### A table of volume per atom and elastic constant C12 for crystals that contain oxygen

This table brings together 14 crystals that contain oxygen and their volume per atom and elastic constant C12. The numbers come from SevenNet-0 calculations run in SevenNet 0.13.0. The mean atomic mass is not a result of the calculations. It follows directly from the formula. Keep in mind that these calculations say nothing about whether every crystal here can be made, and some are known only on paper.

```
crystal     structure  volume per atom (Å³)  C12 (GPa)  mean atomic mass (u)
MgAlInO4          R3m                 11.55        124                  32.9
CaSb2O6         Fm-3m                 13.60         62                  42.2
In6IrSn2O8      Fm-3m                 16.68         63                  73.3
CaHgC2O6          R-3                 12.78         92                  36.1
Ba2TiPbO6       Fm-3m                 14.68         68                  62.6
Zr2GeO6         P-3m1                 10.75        146                  39.0
HfSnCO            R3m                 17.71         86                  81.3
NbCuO3           R-3c                 11.46        193                  40.9
La2LuScO6        P3m1                 14.49        161                  59.4
BaSrPb2O6      P4/mmm                 16.16         45                  73.5
LuYO3            P3m1                 13.32        152                  62.4
TiSnPb2O6      P4/mmm                 13.31        116                  67.7
MgZnCd2O4        P3m1                 14.60         81                  47.3
GdGaO3            R3c                 11.78        143                  55.0
```

If you sort the crystals by elastic constant C12, the volume per atom generally falls as you go, if not at every single step. Not all crystals follow this pattern. The elastic constant C12 is higher for HfSnCO (86 GPa) than for CaSb2O6 (62 GPa), whereas the volume per atom of HfSnCO (17.71 Å³) is larger than that of CaSb2O6 (13.60 Å³). CaSb2O6 and In6IrSn2O8 are almost twins in elastic constant C12 (62 GPa and 63 GPa) but not in volume per atom, where they reach 13.60 Å³ and 16.68 Å³. Taking the 3 crystals that contain lead on their own, their elastic constant C12 averages 76 GPa. For the remaining crystals the mean is 118 GPa.